The formation energy, band gap and mean nearest-neighbour distance of 8 crystals that contain carbon were obtained from r2SCAN+D3(BJ)-ATM calculations performed with the unnamed plane-wave code and are collected in the table. Unlike the other quantities, the mean atomic mass follows from the composition alone and was not obtained from the calculations.

| crystal | structure | formation energy (eV/atom) | mean atomic mass (u) | band gap (eV) | mean nearest-neighbour distance (Å) |
|---|---|---|---|---|---|
| HfWCN | P3m1 | -0.717 | 97.09 | 0.00 | 2.209 |
| NbW2CN2 | Cm | -0.657 | 83.44 | 0.00 | 2.171 |
| WSiC2 | P3m1 | 0.163 | 58.99 | 0.00 | 1.933 |
| Si2CO6 | C222 | -2.251 | 18.24 | 6.70 | 1.474 |
| ZnH10C10N2Cl4 | P2_1/c | -0.357 | 13.53 | 2.46 | 1.311 |
| TeH4C9N2 | C2/m | 0.133 | 16.73 | 0.00 | 1.272 |
| CuH12C4Br2N20 | P4nc | -0.029 | 14.45 | 1.25 | 1.235 |
| H6C8S | P2_1 | -0.062 | 8.95 | 2.88 | 1.200 |

Crystals with a larger mean nearest-neighbour distance tend to have a higher mean atomic mass as well. A departure from this tendency is seen for ZnH10C10N2Cl4 and TeH4C9N2. Although the mean nearest-neighbour distance of ZnH10C10N2Cl4 (1.311 Å) is larger than that of TeH4C9N2 (1.272 Å), its mean atomic mass is lower, at 13.53 u against 16.73 u. The mean nearest-neighbour distance ranges from 1.200 Å for H6C8S to 2.209 Å for HfWCN.